## Computed maximum gap near the Fermi level and maximum atomic spin moment across point defects in crystals that contain cadmium

Listed below are the maximum gap near the Fermi level and maximum atomic spin moment of 10 point defects in crystals that contain cadmium. The numbers come from calculations with r2SCAN as the method and the unnamed code as the code.

| crystal | crystal structure | defect | max. gap near the Fermi level (eV) | max. spin moment of an atom (μB) |
|---|---|---|---|---|
| MgZnCdO3 | P3m1 | Cd vacancy (site 1 of 2), cell of 35 atoms | 0.58 | 0.5 |
| CdCu2SiS4 | Pmn2_1 | Sb-doped, cell of 32 atoms | 0.82 | 0.2 |
| CdGeP2 | I-42d | Bi-doped, cell of 40 atoms | 0.43 | 0.1 |
| MgZn3Cd2O6 | Cm | Cd vacancy (site 1 of 2), cell of 35 atoms | 1.00 | 0.4 |
| CdSiP2 | I-42d | Mn-doped, cell of 40 atoms | 1.39 | 4.3 |
| CdTe | zinc blende | Bi-doped, cell of 32 atoms | 0.82 | 0.1 |
| ZnCdO2 | Cm | Cd vacancy, +3% biaxial strain in the (10-10) plane, cell of 35 atoms | 0.28 | 0.4 |
| CdPtF6 | R-3 | Cd vacancy, cell of 31 atoms | 2.20 | 0.2 |
| ZnCd2S3 | Imm2 | P-doped, cell of 30 atoms | 1.23 | 0.3 |
| CdBr2 | – | Au-doped, sheet, cell of 36 atoms | 2.14 | 0.4 |

In these data the maximum atomic spin moment does not follow the maximum gap near the Fermi level in any evident way.